The density, Grüneisen parameter and elastic constant C44 of crystals that contain aluminium

The table brings together 10 crystals that contain aluminium and their density, Grüneisen parameter and elastic constant C44, every figure the result of a calculation with PET-OMAD-S, run in UPET.

```
crystal,structure,density (g/cm³),Grüneisen parameter at 300 K,C44 (GPa)
ScAl3N4,Pm-3m,4.1,1.694,240.48
InAlN2,I-42d,5.5,0.623,107.63
LiAl2Rh,Heusler,5.1,1.613,97.15
LiAl2Ru,Heusler,5.1,1.565,95.82
LuAl3,Cu3Au type,5.9,2.345,60.03
Li2AlRh,F-43m,4.6,1.290,57.83
AlGa3P4,P-4m2,3.7,0.571,57.18
AlGa2InP4,P-4m2,3.9,0.589,49.51
Al3As2P,I-4m2,3.3,0.490,48.95
Al3BAs4,R3m,3.9,0.587,35.63
```

For density, LuAl3 sits at the upper end of the table with 5.9 g/cm³ and Al3As2P at the lower end with 3.3 g/cm³. A larger Grüneisen parameter tends to go with a higher density in this table. The comparison of ScAl3N4 with InAlN2 goes against the trend. With 1.694 to 0.623, ScAl3N4 has the larger Grüneisen parameter, but with 4.1 g/cm³ to 5.5 g/cm³, its density is the lower of the two.